## Values of change in volume per atom and distance to the site's neighbours across point defects in crystals that contain sulfur

Calculations with MACE-MPA-0 in MACE give the change in volume per atom and distance to the site's neighbours of 6 point defects in crystals that contain sulfur, collected in the table.

| crystal | crystal structure | defect | change in volume (%) | mean distance to neighbours (Å) |
|---|---|---|---|---|
| ZnS | P6_3mc | Ir-doped, cell of 48 atoms | -0.305 | 2.34 |
| HgS | zinc blende | Pt-doped, cell of 32 atoms | -1.573 | 2.36 |
| MgHgS2 | P-4m2 | Zn-doped, cell of 32 atoms | -1.851 | 2.39 |
| Zn2Cd2SeS3 | P3m1 | 16.7% P | -0.026 | 2.50 |
| Al2CdS4 | spinel | Bi-doped, cell of 28 atoms | 2.857 | 2.64 |
| Cd6SeS5 | P-3m1 | As-doped, cell of 36 atoms | 0.648 | 2.80 |

The distance to the site's neighbours spans from 2.34 Å for Ir-doped ZnS to 2.80 Å for As-doped Cd6SeS5. Crystals with a larger distance to the site's neighbours tend to have a larger change in volume per atom as well. Compared with Ir-doped ZnS, Zn-doped MgHgS2 has a larger distance to the site's neighbours, 2.39 Å against 2.34 Å, and nevertheless a smaller change in volume per atom, -1.851 % against -0.305 %. The 3 crystals that contain cadmium have a mean distance to the site's neighbours of 2.65 Å, the others one of 2.36 Å.